### Computed degree of spin polarisation near the Fermi level, maximum atomic spin moment and density of states near the Fermi level of selected crystals that contain cobalt

Calculated values of degree of spin polarisation near the Fermi level, maximum atomic spin moment and density of states near the Fermi level are given below for 13 crystals that contain cobalt. All were obtained with revPBE in GPAW. Structures relaxed previously with PBEsol were used for these calculations.

```
crystal             degree of spin polarisation (%)  max. spin moment of an atom (μB)  DOS within 0.2 eV of the Fermi level (states/eV per atom)
Co3Cu4Pt (P3m1)                                  46                             1.641                                                        0.6
FeCo6Pt (P4/mmm)                                 66                             2.522                                                        1.1
CoCuAu2 (C2/m)                                   70                             1.719                                                        0.9
Fe2Co3Pt (Cmmm)                                  64                             2.758                                                        0.8
Al3Co (P-6m2)                                    12                             0.458                                                        0.6
AlCo3Cu4 (P3m1)                                  44                             1.617                                                        0.6
Co2NiCu2Ru3 (C222)                               19                             1.137                                                        1.4
Fe3CoNiPt (P4mm)                                 63                             2.773                                                        0.9
CoNiW2 (P4/mmm)                                   1                             0.595                                                        1.2
Co5Cu3 (Fmm2)                                    66                             1.684                                                        0.9
Co2SiGe (Pmn2_1)                                 25                             0.314                                                        0.5
MnCoB2 (Pmn2_1)                                  48                             1.642                                                        0.5
MnCoAs4 (P2/m)                                   60                             0.633                                                        0.4
```

A higher degree of spin polarisation near the Fermi level mostly goes with a larger maximum atomic spin moment. The tendency does not hold for CoCuAu2 compared with Fe3CoNiPt. With degree of spin polarisation near the Fermi level values of 70 % and 63 %, their maximum atomic spin moments are 1.719 μB and 2.773 μB, so the maximum atomic spin moment of CoCuAu2 is smaller.

A mean maximum atomic spin moment of 2.684 μB is obtained for the 3 crystals that contain iron, compared with 1.144 μB for the rest. For Fe3CoNiPt, a maximum atomic spin moment of 2.773 μB is obtained, the largest in the table. The smallest, 0.314 μB, is obtained for Co2SiGe.